# Ionisation energy, electron affinity, mean nearest-neighbour distance and band gap for a set of films that contain oxygen

Below are 8 films that contain oxygen with their ionisation energy, electron affinity, mean nearest-neighbour distance and band gap, as calculated using VASP 6.6.1 with PBEsol.

| crystal | crystal structure | film | ionisation energy (eV) | electron affinity (eV) | mean nearest-neighbour distance (Å) | band gap (eV) |
|---|---|---|---|---|---|---|
| ZrTiO4(100) | C2/m | 12.2 Å | 7.190 | 3.8 | 1.9022 | 3.37 |
| NaClO3(001) | P2_1/m | 12.4 Å | 6.758 | 1.7 | 1.6999 | 5.01 |
| ZnGa2S3O(101) | – | 9 Å, O at the surface | 6.507 | 4.2 | 2.0472 | 2.30 |
| MgZn3Hg2O6(100) | C2 | 5.1 Å | 5.997 | 4.2 | 1.9065 | 1.83 |
| Ta2O5(010) | Cmmm | 6.5 Å | 5.642 | 3.8 | 1.9264 | 1.88 |
| MgGeO2(001) | Pnma | 10.1 Å | 5.461 | 3.7 | 1.8948 | 1.75 |
| LaGaO3(001) | Pnma | 5.5 Å | 5.436 | 2.9 | 2.0150 | 2.51 |
| BaO2(001) | I4/mmm | 10.3 Å | 4.409 | 2.3 | 1.8753 | 2.16 |

Crystals with a larger electron affinity mostly have a larger mean nearest-neighbour distance as well, though not in every case. Against the tendency, ZrTiO4(100) shows a larger electron affinity than LaGaO3(001) (3.8 eV vs. 2.9 eV), while its mean nearest-neighbour distance is smaller (1.9022 Å vs. 2.0150 Å). Mean nearest-neighbour distance ranges from 1.6999 Å for NaClO3(001) up to 2.0472 Å for ZnGa2S3O(101).